UPET was used with PET-OMat-S for all entries. The table holds minimum optical phonon frequency and Poisson's ratio. It covers 9 crystals that contain tantalum.

<table>
<tr><th>crystal</th><th>structure</th><th>min. optical phonon at Γ (cm⁻¹)</th><th>Poisson's ratio</th></tr>
<tr><td>TaNbRu2</td><td>P2/m</td><td>63.0</td><td>0.3440</td></tr>
<tr><td>TaW2CN2</td><td>Amm2</td><td>122.3</td><td>0.2641</td></tr>
<tr><td>TaCo3</td><td>Cu3Au type</td><td>164.3</td><td>0.2743</td></tr>
<tr><td>ZrTaSi2</td><td>P4/mmm</td><td>48.1</td><td>0.3257</td></tr>
<tr><td>TaCrN2</td><td>P-6m2</td><td>178.7</td><td>0.2334</td></tr>
<tr><td>TaCoIrRu</td><td>Pmmm</td><td>115.9</td><td>0.2720</td></tr>
<tr><td>HfTaVN3</td><td>P3m1</td><td>94.9</td><td>0.3147</td></tr>
<tr><td>TiTa2NbO8</td><td>C2/m</td><td>-77.5</td><td>0.3130</td></tr>
<tr><td>Ta2NbWO8</td><td>C2/m</td><td>-105.1</td><td>0.3292</td></tr>
</table>

The top value of the minimum optical phonon frequency belongs to TaCrN2: 178.7 cm⁻¹. The bottom value belongs to Ta2NbWO8: -105.1 cm⁻¹. There is an inverse trend here. Where the minimum optical phonon frequency is higher, the Poisson's ratio is mostly lower. An exception is TaNbRu2 compared with TiTa2NbO8. Its minimum optical phonon frequency is higher: 63.0 cm⁻¹ versus -77.5 cm⁻¹. Its Poisson's ratio is higher: 0.3440 versus 0.3130. 3 of the crystals contain niobium. Their mean minimum optical phonon frequency is -39.9 cm⁻¹. For the others it is 120.7 cm⁻¹. This table has a convention worth knowing. Imaginary frequencies appear as negative values. When one shows up, the structure is not stable in this form.